Volume per atom and density across crystals that contain yttrium

I ran MACE-MPA-0 calculations in MACE 0.3.16 for 13 crystals that contain yttrium, and the table collects their volume per atom and density. I took the mean atomic mass straight from the formula, not from the calculations.

| crystal | volume per atom (Å³) | mean atomic mass (u) | density (g/cm³) |
|---|---|---|---|
| YAlAs2 (P3m1) | 28.5 | 66 | 3.87 |
| Y2CoAgBi2 (R3m) | 24.8 | 127 | 8.53 |
| NaYAg5Ir5 (Cmm2) | 19.3 | 134 | 11.58 |
| La6LuYO12 (R-3) | 17.6 | 64 | 6.09 |
| La5YO9 (R3) | 16.1 | 62 | 6.38 |
| Y2O3 (Pccn) | 15.2 | 45 | 4.93 |
| DyYN2 (P4/mmm) | 14.8 | 70 | 7.84 |
| YAlFe3Si (P6_3/mmc) | 14.7 | 52 | 5.87 |
| Y3InN4 (Pmmm) | 14.4 | 55 | 6.32 |
| Y3ScO6 (Cmc2_1) | 13.9 | 41 | 4.88 |
| YSc3In3N7 (I4mm) | 12.7 | 48 | 6.22 |
| LaYV2O6 (P4/mmm) | 12.1 | 43 | 5.83 |
| LuYAl2O6 (P4/mmm) | 10.0 | 41 | 6.87 |

The largest volume per atom in the table belongs to YAlAs2 (28.5 Å³), the smallest to LuYAl2O6 (10.0 Å³). On the whole, volume per atom rises with mean atomic mass in this table, with some exceptions.

One case against the trend: for Y3InN4 the mean atomic mass is 55 u and the volume per atom is 14.4 Å³, for Y2O3 the mean atomic mass is 45 u and the volume per atom is 15.2 Å³. The higher mean atomic mass here comes with the smaller volume per atom. NaYAg5Ir5 and YAlAs2 likewise do not fit. Of the two, NaYAg5Ir5 has the higher mean atomic mass, 134 u as opposed to 66 u, yet I get a volume per atom of 19.3 Å³ for NaYAg5Ir5, which is smaller than the 28.5 Å³ of YAlAs2.